### Point defects in crystals that contain vanadium: maximum atomic spin moment and density of states near the Fermi level

This table gives calculated maximum atomic spin moment and density of states near the Fermi level for 6 point defects in crystals that contain vanadium. The method is r2SCAN, and the calculations were done in GPAW 26.7.0. The structures come from an earlier relaxation with PBEsol.

\begin{tabular}{lrrrr}
\hline
crystal & crystal structure & defect & max. spin moment of an atom (μB) & DOS within 0.4 eV of the Fermi level (states/eV per atom) \\
\hline
VIr3 & Cu3Au type & Mn-doped, cell of 32 atoms & 3.495 & 0.59 \\
VGe3 & Pm-3n & V vacancy, cell of 31 atoms & 1.791 & 0.51 \\
TiVBe4 & F-43m & 25\% Zr & 1.790 & 0.35 \\
ZrVCoSi2 & I-4m2 & 25\% Ge & 1.227 & 0.54 \\
Mg2VO4 & spinel & P-doped, cell of 28 atoms & 1.145 & 0.21 \\
VO2 & P4\_2/mnm & 25\% Co & 0.775 & 0.35 \\
\hline
\end{tabular}

Among these crystals, Mn-doped VIr3 has the largest maximum atomic spin moment (3.495 μB) and VO2 with 25% Co the smallest maximum atomic spin moment (0.775 μB). There is a broad trend in the table. A higher density of states near the Fermi level tends to go with a larger maximum atomic spin moment, though not in every case. Not every crystal fits. ZrVCoSi2 with 25% Ge has the higher density of states near the Fermi level (0.54 states/eV per atom, against 0.51 states/eV per atom for the V vacancy in VGe3) but the smaller maximum atomic spin moment (1.227 μB, against 1.791 μB).